## Computed electron affinity and minimum direct gap for a set of films with (010) faces

For 7 films with (010) faces, the table reports electron affinity and minimum direct gap as obtained from calculations with PBE+D3(BJ). These calculations were carried out in VASP 6.6.1. The crystal structures were relaxed beforehand with PBEsol.

```
crystal,crystal structure,film,electron affinity (eV),minimum direct gap (eV)
BaCl2(010),Pnma,9.3 Å,1.60,5.1
CdBiBrO2(010),P2_1/m,8.4 Å,3.41,2.9
Ga3InP4(010),Cm,3.9 Å,3.68,2.1
InTe(010),C2/m,8.9 Å,4.40,0.7
Si2GeN4(010),P2_1/m,4.4 Å,5.16,0.8
Cd2SnO4(010),Pbam,14.9 Å,5.25,0.6
SiGeO4(010),Cmmm,9.2 Å,5.56,2.0
```

Where the minimum direct gap is larger, the electron affinity is usually smaller. SiGeO4(010) runs against this tendency when compared with InTe(010). Its minimum direct gap is larger, with 2.0 eV as opposed to 0.7 eV. Its electron affinity, however, is larger, with 5.56 eV as opposed to 4.40 eV. Of the crystals listed, SiGeO4(010) has the largest electron affinity, at 5.56 eV. The smallest electron affinity belongs to BaCl2(010), at 1.60 eV.